### Calculated density and lattice parameter a of crystals of space group Fm-3m

Calculations with mBEEF in VASP give the density and lattice parameter a of the 10 crystals of space group Fm-3m shown in the table. The column for mean atomic mass reflects the formula alone, not the calculations.

| crystal | density (g/cm³) | a (Å) | mean atomic mass (u) |
|---|---|---|---|
| InAg7 | 10.088 | 8.3048 | 108.74 |
| Sr2TiSnO6 | 5.690 | 7.9953 | 43.78 |
| Mg2Sc6C | 2.762 | 9.2616 | 36.71 |
| InPt7 | 20.346 | 7.8476 | 185.05 |
| Mg2Sc6O | 2.914 | 9.1338 | 37.15 |
| Mg2Sc6N | 2.887 | 9.1442 | 36.93 |
| InCu7 | 9.217 | 7.3882 | 69.96 |
| InPd7 | 11.723 | 7.8683 | 107.47 |
| Ba2ZrPdO6 | 6.843 | 8.2013 | 56.83 |
| Sr2ZrPdO6 | 5.952 | 8.0581 | 46.89 |

In most cases the density is lower where the lattice parameter a is larger. Although the lattice parameter a of InAg7 is larger than that of Sr2TiSnO6 (8.3048 Å against 7.9953 Å), its density is higher (10.088 g/cm³ against 5.690 g/cm³). For the 3 crystals that contain magnesium, the mean lattice parameter a is 9.1799 Å, against 7.9519 Å for the others.